Below you'll find formation energy, mean nearest-neighbour distance and density for 11 crystals of three elements. These are calculated values (SevenNet-l3i5, run in SevenNet). The mean atomic mass isn't a calculated result. It follows directly from the formula.

```
crystal            formation energy (eV/atom)  mean atomic mass (u)  mean nearest-neighbour distance (Å)  density (g/cm³)
Ca3As2O8 (R-3m)                        -2.235                  30.6                                 1.85              3.9
TiTaO4 (Cmmm)                          -2.847                  48.8                                 2.02              7.1
HfPbO3 (P4mm)                          -2.569                  86.7                                 2.16              9.9
Ag2Sn2C3 (R3m)                          1.112                  69.9                                 2.19              7.3
MnBe3Se4 (P-43m)                       -0.683                  49.7                                 2.32              4.2
MgZn7S8 (Pm)                           -0.883                  46.2                                 2.37              3.7
Zn7HgS8 (Pm)                           -0.711                  57.2                                 2.37              4.5
NiAsSe (P2_13)                         -0.298                  70.9                                 2.43              7.0
ZnCo2Ge (Heusler)                      -0.170                  64.0                                 2.49              9.0
Zr2TeS3 (R-3m)                         -1.347                  67.7                                 2.64              4.4
LiY2Ru (Heusler)                       -0.280                  71.5                                 3.02              5.6
```

The highest density here belongs to HfPbO3, at 9.9 g/cm³. The lowest density belongs to MgZn7S8, at 3.7 g/cm³. Broadly, the crystals with a higher density are the ones with a higher mean atomic mass, though there are exceptions. TiTaO4 and Zr2TeS3 go against it. The density of TiTaO4 is higher than that of Zr2TeS3 (7.1 g/cm³ and 4.4 g/cm³), but the mean atomic mass of TiTaO4 is lower: 48.8 u compared with 67.7 u. More room per atom is what makes Zr2TeS3 less dense than TiTaO4: 25.829 Å³ versus 11.470 Å³. That outweighs the heavier atoms of Zr2TeS3, since density is just mean atomic mass over volume per atom. A further case is ZnCo2Ge versus LiY2Ru: with 9.0 g/cm³ against 5.6 g/cm³, ZnCo2Ge has a higher density, but with 64.0 u against 71.5 u, its mean atomic mass is lower. LiY2Ru has the heavier atoms but is still the less dense of the two, because they take up more room: 21.151 Å³ per atom against 11.843 Å³ for ZnCo2Ge. Density is mean atomic mass over volume per atom, so that accounts for it fully. The 3 crystals that contain sulfur have a mean density of 4.2 g/cm³. The rest come to 6.8 g/cm³.